For 9 crystals that contain titanium, we calculated the density of states near the Fermi level, degree of spin polarisation near the Fermi level and net spin moment per atom with PW91, using GPAW 26.7.0. The results are collected in the table below. The geometries were taken from a preceding relaxation with PBE.

\begin{tabular}{lrrr}
\hline
crystal & DOS within 0.2 eV of the Fermi level (states/eV per atom) & degree of spin polarisation (\%) & net moment per atom (μB) \\
\hline
TiVCrN3 (P3m1) & 0.50 & 5.21 & 0.39 \\
TiCo4W (F-43m) & 1.60 & 15.64 & 0.26 \\
HfTiCoSi2 (I-4m2) & 0.80 & 37.03 & 0.24 \\
ZrTiCoSi2 (I-4m2) & 0.88 & 39.57 & 0.24 \\
TiVO4 (I-4m2) & 0.55 & 95.02 & 0.16 \\
TiAl3O6 (R3) & 0.45 & 100.00 & 0.10 \\
TiGa3O6 (R3) & 0.40 & 93.48 & 0.09 \\
LaTiRuSnO6 (F-43m) & 0.35 & 62.76 & 0.09 \\
TiIn3O6 (R3) & 0.35 & 20.51 & 0.02 \\
\hline
\end{tabular}

Among these crystals, TiVCrN3 has the largest net spin moment per atom, 0.39 μB, and TiIn3O6 the smallest, 0.02 μB. Crystals with a larger net spin moment per atom tend to have a higher density of states near the Fermi level as well, although the trend is not strict. Compared with ZrTiCoSi2, TiVCrN3 has a larger net spin moment per atom (0.39 μB versus 0.24 μB) but a density of states near the Fermi level that is lower (0.50 states/eV per atom versus 0.88 states/eV per atom), contrary to the general tendency. The net spin moment per atom falls steadily through the series TiAl3O6 0.10 μB, TiGa3O6 0.09 μB, TiIn3O6 0.02 μB, in which one element moves down its group. Averaged over the 5 crystals that contain oxygen, the net spin moment per atom is 0.09 μB. For the remaining crystals, the average is 0.28 μB.